For 7 crystals that contain tungsten, the density, volume per atom and band gap were obtained from HISS+SOC calculations in the unnamed code and are collected in the following table. The mean atomic mass was obtained from the formula and not from the calculations.

```
crystal   structure  mean atomic mass (u)  density (g/cm³)  volume per atom (Å³)  band gap (eV)
Ca2ZnWO6       I4/m                  42.5             6.08                  11.6            5.4
BaW2Se6        C2/m                 108.8             6.37                  28.4            1.2
Sr2ZnWO6       I4/m                  52.0             7.02                  12.3            5.4
Ba2ZnWO6      Fm-3m                  62.0             7.79                  13.2            5.3
AlWN2          P3m1                  59.7             9.13                  10.9            0.0
WMoN2          P3m1                  77.0            11.16                  11.4            0.0
W3MoN4        P-6m2                  87.9            14.73                   9.9            0.0
```

On the whole, crystals with a higher density are found to have a smaller volume per atom. An exception is found for Ba2ZnWO6 and Ca2ZnWO6. The density of Ba2ZnWO6 is higher (7.79 g/cm³ against 6.08 g/cm³), yet its volume per atom is larger (13.2 Å³ against 11.6 Å³).

For Ba2ZnWO6, a larger volume per atom is found than for Ca2ZnWO6, yet its density is higher. The reason is the mean atomic mass, which amounts to 62.0 u for Ba2ZnWO6 and 42.5 u for Ca2ZnWO6. Because the density is the ratio of mean atomic mass to volume per atom, the heavier atoms of Ba2ZnWO6 account for the difference. The mean volume per atom amounts to 10.7 Å³ for the 3 crystals that contain nitrogen and to 16.4 Å³ for the others. Of all entries, BaW2Se6 shows the largest volume per atom (28.4 Å³) and W3MoN4 the smallest (9.9 Å³). It should be kept in mind that such calculations give no indication of whether every one of these crystals can be synthesized. Some are known only on paper.